Density of states near the Fermi level and Fermi velocity across crystals that contain tellurium

The table lists density of states near the Fermi level and Fermi velocity for 11 crystals that contain tellurium, calculated with r2SCAN in VASP 6.6.1. All structures had been relaxed with rev-vdW-DF2 before these calculations. Mean atomic masses follow from the chemical formulas and are not results of the calculations.

| crystal | DOS within 0.2 eV of the Fermi level (states/eV per atom) | mean Fermi velocity (×10⁵ m/s) | mean atomic mass (u) |
|---|---|---|---|
| AlCuTe2 (Amm2) | 0.2 | 8.96 | 86.4 |
| AlAgTe2 (R3m) | 0.3 | 6.50 | 97.5 |
| GaAgTe2 (R3m) | 0.5 | 6.49 | 108.2 |
| Sn2TeSe (P4mm) | 0.4 | 6.29 | 111.0 |
| AgInTe2 (R3m) | 0.4 | 6.20 | 119.5 |
| PtTeSe (P3m1) | 0.3 | 5.08 | 133.9 |
| ReTe2 (CdI2 type) | 0.6 | 4.76 | 147.1 |
| Fe2TeSe (P4mm) | 0.6 | 3.54 | 79.6 |
| Cr2TeSe (P4mm) | 0.5 | 3.09 | 77.6 |
| FeTe2 (CdI2 type) | 1.0 | 2.99 | 103.7 |
| Mn2TeSe (P4mm) | 0.8 | 2.90 | 79.1 |

Crystals with a higher density of states near the Fermi level mostly have a lower Fermi velocity. Against this tendency, GaAgTe2 has a higher density of states near the Fermi level than PtTeSe (0.5 states/eV per atom against 0.3 states/eV per atom) and still a higher Fermi velocity (6.49 ×10⁵ m/s against 5.08 ×10⁵ m/s). The density of states near the Fermi level ranges from 0.2 states/eV per atom for AlCuTe2 to 1.0 states/eV per atom for FeTe2.